**Calculated densities of crystals of space group Cm**

This table collects calculated densities for 12 crystals of space group Cm, obtained with PBEsol in VASP. Unlike the other columns, the mean atomic mass is not calculated but taken from the formula.

| crystal | density (g/cm³) | mean atomic mass (u) |
|---|---|---|
| NiPdIrWMo | 14.9 | 127.42 |
| Ta3Au2AsO13 | 7.7 | 64.19 |
| InSe | 6.2 | 96.90 |
| SnO | 6.1 | 67.35 |
| GaBAs2 | 5.4 | 57.59 |
| MgZn3O4 | 5.0 | 35.56 |
| TiC | 4.9 | 29.94 |
| Ga2AsP | 4.7 | 61.34 |
| Mg3Zn5O8 | 4.6 | 32.99 |
| K2AuH3 | 4.5 | 46.37 |
| Al5Ga3N8 | 4.4 | 28.51 |
| KCl | 2.4 | 37.27 |

Of all entries, NiPdIrWMo has the highest density (14.9 g/cm³) and KCl the lowest density (2.4 g/cm³). Crystals with a higher density tend to have a higher mean atomic mass. Compared with K2AuH3, TiC goes against the tendency. Its density is higher (4.9 g/cm³ against 4.5 g/cm³), but its mean atomic mass is lower (29.94 u against 46.37 u). The mean atomic mass of K2AuH3 is higher than that of TiC. Even so, K2AuH3 has the lower density. The reason is the volume per atom, which is 17.28 Å³ for K2AuH3 and 10.13 Å³ for TiC. This difference in volume outweighs the difference in mass.